This page collects density of states near the Fermi level and work function for 10 films that contain carbon. All values come from PBEsol calculations in GPAW. A relaxation with r2SCAN provides the crystal structures for these calculations.

```
crystal         crystal structure                    film  DOS within 0.2 eV of the Fermi level (states/eV per atom)  work function (eV)
HfTa2C3(010)                 Immm                   9.0 Å                                                       0.21               3.572
Zr2Ta3C5(110)                   –  8 Å, Zr at the surface                                                       0.26               3.209
HfNbC2(110)                P4/mmm                   6.8 Å                                                       0.26               3.500
TaC(110)                rock salt                  14.1 Å                                                       0.39               4.137
Zr2TaC3(10-10)              P-3m1                  11.2 Å                                                       0.40               3.633
MoSiC2(11-20)                P3m1                   7.7 Å                                                       0.51               4.672
TaNbC2(11-20)               P-6m2                   7.4 Å                                                       0.54               4.215
TiMoC2(10-10)                R-3m                   4.4 Å                                                       0.54               4.410
VC(001)                 rock salt                  16.5 Å                                                       0.57               4.354
V2AsC(11-20)             P6_3/mmc                   6.1 Å                                                       0.86               4.554
```

In most cases, a larger work function goes together with a higher density of states near the Fermi level. One departure is seen for MoSiC2(11-20), whose work function of 4.672 eV is larger than the 4.354 eV of VC(001), while its density of states near the Fermi level of 0.51 states/eV per atom is lower than the 0.57 states/eV per atom of VC(001).